# Lattice parameter a, density and formation energy across a set of crystals of space group P-42m that contain lead

The table lists 8 crystals of space group P-42m that contain lead together with their lattice parameter a, density and formation energy, as calculated with PBE in VASP.

\begin{tabular}{lrrr}
\hline
crystal & a (Å) & density (g/cm³) & formation energy (eV/atom) \\
\hline
Si14GePb & 5.5711 & 3.23 & 0.094 \\
Si14SnPb & 5.6348 & 3.34 & 0.141 \\
Si6SnPb & 5.7679 & 4.21 & 0.219 \\
NaSrLaTi4PbO12 & 5.5307 & 5.77 & -2.887 \\
NaLaTi4Pb2O12 & 5.5404 & 6.55 & -2.673 \\
GeSnPb6 & 6.8182 & 7.39 & 0.241 \\
GeSnPb14 & 6.9444 & 7.63 & 0.244 \\
CdPtPb & 6.6463 & 11.73 & -0.206 \\
\hline
\end{tabular}

As a rough rule here, the larger the lattice parameter a, the higher the formation energy. A case that breaks the pattern is CdPtPb next to Si14SnPb. Its lattice parameter a is larger, 6.6463 Å compared with 5.6348 Å, and still its formation energy is lower, -0.206 eV/atom compared with 0.141 eV/atom.